## Calculated density of states near the Fermi level and Fermi velocity for crystals that contain zinc

The table contains 7 crystals that contain zinc together with their density of states near the Fermi level and Fermi velocity, which were calculated with rSCAN in VASP 6.6.1. The atomic positions and cell shapes came from an earlier relaxation with PBEsol. Unlike the other columns, the mean atomic mass did not come from the calculations, since it follows from the formula alone.

```json
[
  {"crystal": "NbZnNi2", "structure": "P4/mmm", "mean atomic mass (u)": 69, "DOS within 0.2 eV of the Fermi level (states/eV per atom)": 0.531, "mean Fermi velocity (×10⁵ m/s)": 4.33},
  {"crystal": "ZnNiSb", "structure": "half-Heusler", "mean atomic mass (u)": 82, "DOS within 0.2 eV of the Fermi level (states/eV per atom)": 0.352, "mean Fermi velocity (×10⁵ m/s)": 9.06},
  {"crystal": "ZnCoTe2", "structure": "P-3m1", "mean atomic mass (u)": 95, "DOS within 0.2 eV of the Fermi level (states/eV per atom)": 0.716, "mean Fermi velocity (×10⁵ m/s)": 4.20},
  {"crystal": "GdZn", "structure": "CsCl type", "mean atomic mass (u)": 111, "DOS within 0.2 eV of the Fermi level (states/eV per atom)": 0.667, "mean Fermi velocity (×10⁵ m/s)": 4.49},
  {"crystal": "ZnCd2Pt", "structure": "P4/mmm", "mean atomic mass (u)": 121, "DOS within 0.2 eV of the Fermi level (states/eV per atom)": 0.323, "mean Fermi velocity (×10⁵ m/s)": 10.29},
  {"crystal": "ZrTaZnIr", "structure": "P4mm", "mean atomic mass (u)": 132, "DOS within 0.2 eV of the Fermi level (states/eV per atom)": 0.762, "mean Fermi velocity (×10⁵ m/s)": 3.71},
  {"crystal": "ZrTaZnPt", "structure": "P4mm", "mean atomic mass (u)": 133, "DOS within 0.2 eV of the Fermi level (states/eV per atom)": 0.832, "mean Fermi velocity (×10⁵ m/s)": 4.18}
]
```

When the crystals were compared, those with a higher density of states near the Fermi level mostly had a lower Fermi velocity. The trend was broken by GdZn and NbZnNi2: although the density of states near the Fermi level of GdZn (0.667 states/eV per atom) was higher than that of NbZnNi2 (0.531 states/eV per atom), its Fermi velocity (4.49 ×10⁵ m/s) was higher than that of NbZnNi2 (4.33 ×10⁵ m/s). The highest Fermi velocity in the table was found for ZnCd2Pt, at 10.29 ×10⁵ m/s, while the lowest Fermi velocity was that of ZrTaZnIr, at 3.71 ×10⁵ m/s.